**Crystals of the CsCl type: density and lattice parameter a**

For 11 crystals of the CsCl type, we calculated density and lattice parameter a with SevenNet-0 in SevenNet. The results are in the table. The mean atomic mass is not a calculated result. It follows from the formula.

```
crystal  mean atomic mass (u)  density (g/cm³)  a (Å)
MgO                     20.15             3.57  2.658
TiNi                    53.28             6.53  3.003
GaSn                    94.22             6.55  3.628
ZnO                     40.69             6.94  2.690
ZrNi                    74.96             7.49  3.216
FeNi                    57.27             8.24  2.847
FePd                    81.13             9.46  3.054
MnHg                   127.76            11.45  3.334
ZrOs                   140.73            13.09  3.293
FePt                   125.46            14.53  3.061
NiPt                   126.89            15.85  2.984
```

Across the table, the lattice parameter a ranges from 2.658 Å for MgO to 3.628 Å for GaSn. The lattice parameter a and the mean atomic mass mostly go together: a larger lattice parameter a usually means a higher mean atomic mass.

Not all crystals follow this. ZrNi has a larger lattice parameter a than NiPt, 3.216 Å against 2.984 Å. Its mean atomic mass, 74.96 u, is still lower than the 126.89 u of NiPt. The lattice parameter a of TiNi is 3.003 Å, close to the 2.984 Å of NiPt. Yet the mean atomic mass is 53.28 u for TiNi and 126.89 u for NiPt.